This file holds formation energy, net spin moment per atom and mean nearest-neighbour distance for 16 crystals that contain hafnium. The values come from r2SCAN calculations run in VASP 6.6.1.

\begin{tabular}{lrrr}
\hline
crystal & formation energy (eV/atom) & net moment per atom (μB) & mean nearest-neighbour distance (Å) \\
\hline
HfV3O8 (C222) & -2.890 & 0.25 & 1.919 \\
HfVO4 (P-42\_1m) & -3.215 & 0.17 & 1.947 \\
KHf2TiO6 (Amm2) & -3.211 & 0.10 & 2.052 \\
HfNb2CrC4 (R3m) & -0.615 & 0.29 & 2.205 \\
HfTiV2O8 (Pm) & -3.039 & 0.17 & 1.818 \\
Hf5TiCr2N8 (I4/mmm) & -1.694 & 0.38 & 2.159 \\
HfVO4 (P-4m2) & -3.097 & 0.17 & 1.969 \\
HfTi5Cr2N8 (I4/mmm) & -1.668 & 0.31 & 2.076 \\
HfVMo2O8 (C222) & -2.572 & 0.42 & 1.977 \\
Hf2TiNbO8 (Cmm2) & -3.465 & 0.08 & 2.015 \\
HfTa2VO8 (C222) & -3.159 & 0.23 & 1.999 \\
Hf2TiVO8 (Cm) & -3.400 & 0.08 & 1.889 \\
BaHfFe2O6 (R32) & -2.375 & 1.00 & 2.025 \\
Hf2NbVO8 (I-4) & -3.340 & 0.17 & 1.954 \\
HfVO4 (Pc) & -3.258 & 0.17 & 1.895 \\
ZrHfV2O8 (P422) & -3.222 & 0.17 & 1.890 \\
\hline
\end{tabular}

In most cases, the formation energy is higher where the net spin moment per atom is larger. This is a tendency, not a rule. Hf2NbVO8 is an exception. Its net spin moment per atom is larger than that of KHf2TiO6 (0.17 μB against 0.10 μB). Yet its formation energy is lower: -3.340 eV/atom against -3.211 eV/atom.